Computed values for crystals that contain oxygen: band gaps

The following data cover 9 crystals that contain oxygen. Their band gaps were calculated with PBEsol, using VASP. Each structure had first been relaxed with PBE. Unlike the other values, the mean atomic mass is fixed by the formula and was not calculated.

| crystal | structure | band gap (eV) | mean atomic mass (u) |
|---|---|---|---|
| BaGeSO2 | P4/mmm | 0.000 | 54.80 |
| Hg2Ir2O7 | Fd-3m | 0.000 | 81.60 |
| LaCrPO | P4/nmm | 0.000 | 59.47 |
| Cu2GeO4 | I-42m | 0.000 | 37.67 |
| Sr2InAgO4 | P4/mmm | 1.054 | 57.74 |
| GeO2 | P4_2/mnm | 1.119 | 34.88 |
| Ba2TiSnO6 | P4mm | 2.226 | 53.72 |
| Zr3TiO8 | I-42m | 3.358 | 37.46 |
| MgO | rock salt | 4.380 | 20.15 |

Taking the 3 crystals that contain germanium separately gives a mean band gap of 0.373 eV, while the remaining crystals average 1.836 eV. The band gaps and mean atomic masses broadly run in opposite directions: crystals with a larger band gap mostly show a lower mean atomic mass. Sr2InAgO4 is an exception: its band gap is larger than that of Cu2GeO4 (1.054 eV against 0.000 eV), yet its mean atomic mass is higher (57.74 u against 37.67 u).